### Calculated volumes per atom of crystals that contain hydrogen

The volumes per atom in this table belong to 11 crystals that contain hydrogen and result from calculations with PBEsol in the unnamed plane-wave code. You do not need a calculation for the mean atomic mass, since the formula already gives it.

```
crystal	volume per atom (Å³)	mean atomic mass (u)
BaGaGeH (P3m1)	20.45	70
Na3HSe (Pm-3m)	18.17	30
ScHO2 (P6_3mc)	10.26	19
MgH2 (rutile)	10.04	9
H7C2SN (Cc)	9.46	7
V2H (C2/m)	9.30	34
ZrH2 (P1)	9.02	31
LiHF2 (R-3m)	8.48	11
HfH2 (I4/mmm)	8.48	60
LiH (rock salt)	7.88	4
CoH (rock salt)	6.08	30
```

The volume per atom ranges from 6.08 Å³ for CoH up to 20.45 Å³ for BaGaGeH. The volume per atom goes up and down with no clear dependence on the mean atomic mass.